How crystals that contain niobium compare in formation energy, volume per atom and density of states near the Fermi level

What follows are the calculated formation energy, volume per atom and density of states near the Fermi level of 11 crystals that contain niobium. The method was WC, and the program was GPAW.

```
crystal           formation energy (eV/atom)  volume per atom (Å³)  DOS within 0.2 eV of the Fermi level (states/eV per atom)
NbVN2 (Pmm2)                           -1.27                   9.6                                                       0.14
Ti2NbC3 (P-3m1)                        -0.85                  10.3                                                       0.28
NbMoGe4 (P4/mmm)                       -0.30                  15.5                                                       0.32
Ta2NbCN2 (P-6m2)                       -1.00                  10.9                                                       0.40
Nb2VC3 (P-3m1)                         -0.56                  10.3                                                       0.43
Nb4W5 (P-3m1)                          -0.07                  16.4                                                       0.52
Nb3Os (Pm-3n)                          -0.26                  16.7                                                       0.66
NbCu (CsCl type)                        0.19                  14.8                                                       0.66
NbW (R-3m)                              0.36                  17.0                                                       0.89
TaNb (R-3m)                             0.30                  18.1                                                       1.45
Nb3Al (Pm-3n)                          -0.18                  17.1                                                       1.53
```

Crystals with a higher density of states near the Fermi level tend to have a larger volume per atom as well. The tendency does not hold for Nb2VC3 and NbMoGe4. Of the two, Nb2VC3 has the higher density of states near the Fermi level, at 0.43 states/eV per atom compared with 0.32 states/eV per atom. But its volume per atom of 10.3 Å³ is smaller than the 15.5 Å³ of NbMoGe4. On average, the volume per atom is 10.5 Å³ for the 3 crystals that contain carbon. For the rest, it is 15.7 Å³.